The mean nearest-neighbour distance and density of states near the Fermi level of sheets that contain tellurium from calculation

We start with 9 sheets that contain tellurium. Their mean nearest-neighbour distance and density of states near the Fermi level were calculated with rev-vdW-DF2 in Quantum ESPRESSO, and the table shows the results.

| crystal | form | mean nearest-neighbour distance (Å) | DOS within 0.2 eV of the Fermi level (states/eV per atom) |
|---|---|---|---|
| GePbTeC | single layer | 2.279 | 0.2 |
| CuTe | single layer | 2.603 | 0.3 |
| PtTe | turned 180°, Te over Pt | 2.636 | 0.5 |
| GeTe3S | 2 layers | 2.720 | 0.3 |
| WTe2 | single layer | 2.735 | 0.2 |
| TiMoTe4 | 2 layers | 2.751 | 0.7 |
| TiTe2 | single layer | 2.771 | 0.5 |
| TiPbTe3 | 2 layers | 2.876 | 0.6 |
| Ta2Te | single layer | 2.882 | 0.8 |

A larger mean nearest-neighbour distance and a higher density of states near the Fermi level tend to go together in these crystals, even if not every crystal fits the pattern. WTe2 and CuTe are an example that does not fit. Although the mean nearest-neighbour distance of WTe2 is larger (2.735 Å, versus 2.603 Å for CuTe), its density of states near the Fermi level is lower (0.2 states/eV per atom, versus 0.3 states/eV per atom). Of all the crystals in the table, Ta2Te has the largest mean nearest-neighbour distance, at 2.882 Å, and GePbTeC the smallest mean nearest-neighbour distance, at 2.279 Å.